A computational survey of volume per atom, maximum zone-centre phonon frequency without LO shift and formation energy in crystals of space group R3m

We report the volume per atom, maximum zone-centre phonon frequency without LO shift and formation energy of 11 crystals of space group R3m, calculated at the MACE-MPA-0 level with MACE 0.3.16.

| crystal | volume per atom (Å³) | max. phonon at Γ, no LO shift (cm⁻¹) | formation energy (eV/atom) |
|---|---|---|---|
| MgZn2CdO4 | 13.42 | 551 | -1.724 |
| AlGaIn5N7 | 14.67 | 722 | -0.171 |
| CdSnSeS | 24.43 | 183 | -0.454 |
| Zn5TeSe2S2 | 23.44 | 293 | -0.674 |
| Mg2SbCl | 26.64 | 255 | -0.694 |
| TiSi4C5 | 11.12 | 811 | -0.197 |
| Hg6PbSe7 | 32.40 | 153 | -0.236 |
| Al3In2As3N2 | 20.11 | 671 | -0.222 |
| ScZnAuO4 | 13.04 | 524 | -1.655 |
| Ti2Si3Sn2C3 | 15.63 | 769 | 0.235 |
| Si5Ge4C | 19.56 | 637 | 0.231 |

In broad terms, the volume per atom tends to be smaller where the maximum zone-centre phonon frequency without LO shift is higher. Comparing Al3In2As3N2 with ScZnAuO4 illustrates a departure from the trend. With a maximum zone-centre phonon frequency without LO shift of 671 cm⁻¹ against 524 cm⁻¹, Al3In2As3N2 might be expected to follow the pattern, yet its volume per atom of 20.11 Å³ is larger than the 13.04 Å³ found for ScZnAuO4. Across the table, the maximum zone-centre phonon frequency without LO shift spans from 153 cm⁻¹ in Hg6PbSe7 up to 811 cm⁻¹ in TiSi4C5. These calculations give no indication of whether each crystal can be synthesised, and some of them have so far been proposed only on paper.